We calculate the outward shift of the neighbours and maximum shift of a host atom of 12 point defects in crystals that contain barium with MACE-MPA-0+D3(BJ), using MACE, and collect the values in the table below.

| crystal | crystal structure | defect | mean outward shift of neighbours (Å) | max. shift of a host atom (Å) |
|---|---|---|---|---|
| BaP2H4O4 | Ccce | Ba vacancy, cell of 43 atoms | 0.384 | 0.621 |
| BaLaAlO4 | I4mm | O vacancy (site 1 of 3), cell of 34 atoms | 0.206 | 0.206 |
| BaSrTi2O6 | P4mm | Ti vacancy (site 1 of 2), cell of 29 atoms | 0.117 | 0.284 |
| Ba2NbAlO6 | P4/mmm | O vacancy (next to 1 Al and 1 Nb), cell of 29 atoms | 0.116 | 0.163 |
| BaSrZrTiO6 | F-43m | O vacancy, cell of 29 atoms | 0.109 | 0.149 |
| Ba2TiSnO6 | Amm2 | Sn vacancy, cell of 39 atoms | 0.108 | 0.193 |
| Ba2TaAlO6 | Fm-3m | Al vacancy, cell of 39 atoms | 0.101 | 0.101 |
| BaS2 | C2/c | Ba vacancy, cell of 23 atoms | 0.085 | 0.298 |
| Ba2NbGaO6 | P4/mmm | Ba vacancy, cell of 29 atoms | 0.054 | 0.111 |
| Ba2MgWO6 | Fm-3m | Ba vacancy, cell of 29 atoms | 0.045 | 0.105 |
| Ba3CaNb2O9 | P-3m1 | Ca-on-Ba antisite (site 2 of 2), cell of 30 atoms | -0.013 | 0.109 |
| Ba2ZrSnO6 | Fm-3m | Sn-on-Zr antisite, cell of 40 atoms | -0.021 | 0.021 |

In general, the maximum shift of a host atom rises with the outward shift of the neighbours, although not in every case. The tendency does not hold between the O vacancy in Ba2NbAlO6 and the Ba vacancy in BaS2: the outward shift of the neighbours is 0.116 Å for the O vacancy in Ba2NbAlO6 and 0.085 Å for the Ba vacancy in BaS2, but the maximum shift of a host atom is 0.163 Å for the O vacancy in Ba2NbAlO6 and 0.298 Å for the Ba vacancy in BaS2, so the O vacancy in Ba2NbAlO6 has the smaller maximum shift of a host atom. The Ba vacancy in BaP2H4O4 has the largest maximum shift of a host atom in the table, at 0.621 Å, and the Sn-on-Zr antisite in Ba2ZrSnO6 the smallest, at 0.021 Å.